### Results: maximum gap near the Fermi level and change in volume per atom for point defects in crystals that contain silicon

I used VASP with PBE to calculate the maximum gap near the Fermi level and change in volume per atom of the 11 point defects in crystals that contain silicon in this table.

| crystal | crystal structure | defect | max. gap near the Fermi level (eV) | change in volume (%) |
|---|---|---|---|---|
| TiSiO4 | F-43m | 25% Al | 4.0 | 2.859 |
| Si3GeO8 | P2/m | Hf-doped, cell of 48 atoms | 3.5 | 2.213 |
| Mg2SiGeN4 | Pc | S-doped, cell of 32 atoms | 2.4 | 4.500 |
| NaGaSi2O6 | C2/c | 12.5% Sb | 2.1 | 6.883 |
| SnSiO4 | Cmmm | 25% Ga | 1.7 | 3.556 |
| SiGeSn2O8 | Cmmm | Ga-doped, cell of 24 atoms | 1.5 | -1.878 |
| SiC | R3m | 14.3% Al | 0.9 | 2.326 |
| Si3Ge | R-3m | Sb-doped, cell of 32 atoms | 0.5 | 1.179 |
| Si | Cmcm | Sb-doped, cell of 36 atoms | 0.4 | 1.435 |
| Si7Ge | R3m | P-doped, cell of 32 atoms | 0.3 | -0.740 |
| RuSi | P2_13 | Ge-doped, cell of 32 atoms | 0.2 | 0.654 |

I get the largest maximum gap near the Fermi level for TiSiO4 with 25% Al, at 4.0 eV, and the smallest maximum gap near the Fermi level for Ge-doped RuSi, at 0.2 eV. Sorting by maximum gap near the Fermi level roughly sorts by change in volume per atom too, since larger maximum gaps near the Fermi level tend to come with larger changes in volume per atom.

I note TiSiO4 with 25% Al against NaGaSi2O6 with 12.5% Sb as an exception: the maximum gap near the Fermi level is 4.0 eV vs. 2.1 eV, so the maximum gap near the Fermi level of TiSiO4 with 25% Al is larger, while its change in volume per atom, 2.859 %, is smaller than the 6.883 % I get for NaGaSi2O6 with 12.5% Sb. I split the table: the 5 crystals that contain oxygen average 2.6 eV in maximum gap near the Fermi level, the remaining ones 0.8 eV.